Listed are 10 crystals of space group Cmcm together with their Fermi velocity, electron mean free path at 300 K, product of resistivity and mean free path and lattice parameter b. The numbers come from calculations with PBEsol, run in the unnamed plane-wave code.

\begin{tabular}{lrrrr}
\hline
crystal & mean Fermi velocity (×10⁵ m/s) & electron mean free path at 300 K (nm) & resistivity × mean free path (×10⁻¹⁶ Ω m²) & b (Å) \\
\hline
TiB & 3.741 & 7.4 & 9.707 & 8.42 \\
HfB & 4.126 & 6.0 & 10.821 & 9.08 \\
NbP & 4.210 & 4.8 & 11.975 & 8.85 \\
ZrAl & 3.933 & 4.3 & 13.099 & 10.85 \\
TaB & 6.678 & 18.0 & 13.918 & 8.65 \\
ScSi & 4.304 & 9.2 & 14.669 & 9.82 \\
YGe & 4.653 & 8.1 & 17.837 & 10.62 \\
TiNi & 2.119 & 7.3 & 21.451 & 9.29 \\
ZrSi & 4.916 & 20.4 & 22.844 & 9.88 \\
CaSn & 4.210 & 7.7 & 25.768 & 11.44 \\
\hline
\end{tabular}

The highest Fermi velocity in the table belongs to TaB, at 6.678 ×10⁵ m/s. At the other end, TiNi has the lowest Fermi velocity, at 2.119 ×10⁵ m/s. As a rough rule in this set, the longer the electron mean free path at 300 K, the higher the Fermi velocity, with some pairs breaking the pattern. A case that breaks the pattern is TiB. Its electron mean free path at 300 K of 7.4 nm is longer than the 4.8 nm of NbP, and yet its Fermi velocity, at 3.741 ×10⁵ m/s, is lower than the 4.210 ×10⁵ m/s of NbP. Likewise, TiNi has a longer electron mean free path at 300 K than ZrAl (7.3 nm and 4.3 nm), while its Fermi velocity of 2.119 ×10⁵ m/s is lower than the 3.933 ×10⁵ m/s found for ZrAl.